The volume per atom and net spin moment per atom of crystals that contain copper

Below you will find 12 crystals that contain copper. Their volume per atom and net spin moment per atom were calculated with PBE+U, and VASP 6.6.1 was the program used. Strictly speaking, the mean atomic mass is not a result of these calculations but a value that follows from the formula.

| crystal | volume per atom (Å³) | net moment per atom (μB) | mean atomic mass (u) |
|---|---|---|---|
| VCuGe2O6 (C2/c) | 12.0 | 0.000 | 35.6 |
| CoCuF5 (Pnma) | 13.2 | 0.000 | 31.1 |
| Rb2VCuO4 (Cmc2_1) | 18.4 | 0.000 | 43.7 |
| Li8Co2Cu3O10 (Cm) | 10.2 | 0.043 | 22.8 |
| NiCu2I6O18 (P-1) | 19.1 | 0.148 | 45.7 |
| K8Co2Cu3O10 (Cm) | 17.6 | 0.217 | 34.0 |
| CrCu2F5 (C2/c) | 12.5 | 0.375 | 34.3 |
| FeCo3Cu3O8 (R-3m) | 13.0 | 0.800 | 36.8 |
| GdInCu5 (Pnma) | 16.0 | 1.053 | 84.3 |
| EuCuC4 (I4/mmm) | 13.8 | 1.150 | 43.9 |
| Gd2Zn2CuRh (Pnma) | 19.5 | 2.452 | 102.0 |
| Gd3CuSi2 (Pnma) | 23.0 | 3.836 | 98.6 |

The 3 crystals that contain gadolinium have a mean net spin moment per atom of 2.447 μB. For the others, the mean is 0.304 μB. One trend stands out: when the mean atomic mass is higher, the net spin moment per atom is in most cases larger too. Not every pair follows it. Compare Rb2VCuO4 and K8Co2Cu3O10: the mean atomic mass of Rb2VCuO4 is 43.7 u, that of K8Co2Cu3O10 is 34.0 u, but for the net spin moment per atom we find 0.000 μB for Rb2VCuO4 and 0.217 μB for K8Co2Cu3O10, so the net spin moment per atom of Rb2VCuO4 is smaller.

One caution: a calculation like this cannot show that all of these crystals can be made, and some of them exist only on paper.